# Crystals that contain silicon: transverse speed of sound and density

The transverse speed of sound and density shown for the following 10 crystals that contain silicon were obtained by calculation, with r2SCAN as the method and VASP as the code. Unlike the other columns, the mean atomic mass is taken from the formula, not calculated.

```
crystal	structure	transverse speed of sound (km/s)	mean atomic mass (u)	density (g/cm³)
SiC	I2_12_12_1	6.772	20.05	3.0
PtSi	P4/nmm	2.614	111.58	12.8
Si5Ge2Sn	Amm2	3.902	50.55	3.7
Si5GeSn2	Amm2	3.619	56.31	3.9
Si3Ge	Cmcm	4.591	39.22	3.1
RhSi	P2_13	3.353	65.50	8.5
PtSi2	Pnnm	2.988	83.75	8.7
Si3Ge2C	Cmc2_1	4.716	40.25	4.0
CdCo2Si	P4/mmm	3.213	64.59	8.7
Si7C	P-43m	5.746	26.08	2.5
```

The transverse speed of sound ranges from 2.614 km/s for PtSi to 6.772 km/s for SiC. On the whole, the transverse speed of sound and the mean atomic mass move in opposite directions: a higher transverse speed of sound mostly goes with a lower mean atomic mass. For RhSi and CdCo2Si, the relation is reversed. The transverse speed of sound of RhSi is higher (3.353 km/s against 3.213 km/s), but its mean atomic mass is higher (65.50 u against 64.59 u). On average, the transverse speed of sound is 5.745 km/s for the 3 crystals that contain carbon, and 3.469 km/s for the rest.